Mean nearest-neighbour distance and minimum direct gap of crystals of space group P3m1

Listed are 20 crystals of space group P3m1 together with their mean nearest-neighbour distance and minimum direct gap. The values were calculated in VASP with PBEsol. Calculations of this kind do not establish whether all of these crystals can be made, and some of them exist only on paper.

| crystal | mean nearest-neighbour distance (Å) | minimum direct gap (eV) |
|---|---|---|
| Rb2KNb3O9 | 2.0731 | 2.512 |
| ZrHfTiO6 | 2.1047 | 2.023 |
| YScAl2In2N6 | 2.2035 | 1.883 |
| Ca2AsCl | 2.8098 | 1.715 |
| ScAl4InN6 | 1.9230 | 1.612 |
| CdPbSe2 | 2.7062 | 1.513 |
| MgZn3Te4 | 2.6454 | 1.272 |
| Ca8MgCdSe10 | 2.8184 | 1.230 |
| Mg3Zn2CdSe6 | 2.5111 | 1.218 |
| Na3LiS4 | 2.4812 | 1.191 |
| BeCd2Te3 | 2.6222 | 1.097 |
| GaBSbP | 2.1476 | 0.813 |
| Zr2HfPb3S9 | 2.5214 | 0.795 |
| Pb6TeS5 | 2.9028 | 0.667 |
| Pb2SbI | 3.1361 | 0.609 |
| GaIn2P3 | 2.4468 | 0.534 |
| Zn3TeSe2 | 2.4709 | 0.465 |
| GaIn2AsP2 | 2.4905 | 0.355 |
| Zn7CdO8 | 1.9819 | 0.154 |
| AgAuI2 | 2.7666 | 0.151 |

With 2.512 eV, Rb2KNb3O9 shows the largest minimum direct gap of the set, while AgAuI2, with 0.151 eV, shows the smallest. The values of the mean nearest-neighbour distance and of the minimum direct gap appear largely unrelated in the present selection. Of the crystals listed, 3 contain phosphorus. Their minimum direct gap averages 0.567 eV, while the remaining crystals average 1.183 eV.